Maximum shift of a host atom and outward shift of the neighbours in a set of oxygen vacancies

Below are 7 oxygen vacancies. Their maximum shift of a host atom and outward shift of the neighbours come from MACE-MPA-0 calculations carried out in MACE 0.3.16.

```
crystal	crystal structure	defect	max. shift of a host atom (Å)	mean outward shift of neighbours (Å)
LaCuO2	R-3m	O vacancy, −1.5% biaxial strain in the (0001) plane, cell of 27 atoms	0.4	-0.4
NaVO2	R-3m	O vacancy, +1.5% biaxial strain in the (001) plane, cell of 35 atoms	0.1	0.0
SiO2	P4_2/mnm	O vacancy, cell of 23 atoms	0.1	0.0
WO3	P4/mmm	O vacancy (site 2 of 2), −0.5% biaxial strain in the (001) plane, cell of 31 atoms	0.3	0.1
CsRbO	half-Heusler	O vacancy, −0.5% biaxial strain in the (001) plane, cell of 23 atoms	0.5	0.1
Ba2CoO4	Pnma	O vacancy (5-fold site), cell of 27 atoms	0.6	0.2
BiVO4	I4_1/a	O vacancy, cell of 23 atoms	0.9	0.8
```

The outward shift of the neighbours ranges from -0.4 Å for the O vacancy in LaCuO2 to 0.8 Å for the O vacancy in BiVO4. Crystals with a larger maximum shift of a host atom mostly have a larger outward shift of the neighbours as well. For the O vacancy in LaCuO2 and the O vacancy in NaVO2, the maximum shift of a host atom is 0.4 Å and 0.1 Å, and the outward shift of the neighbours is -0.4 Å and 0.0 Å. Here the crystal with the larger maximum shift of a host atom has the smaller outward shift of the neighbours, against the tendency.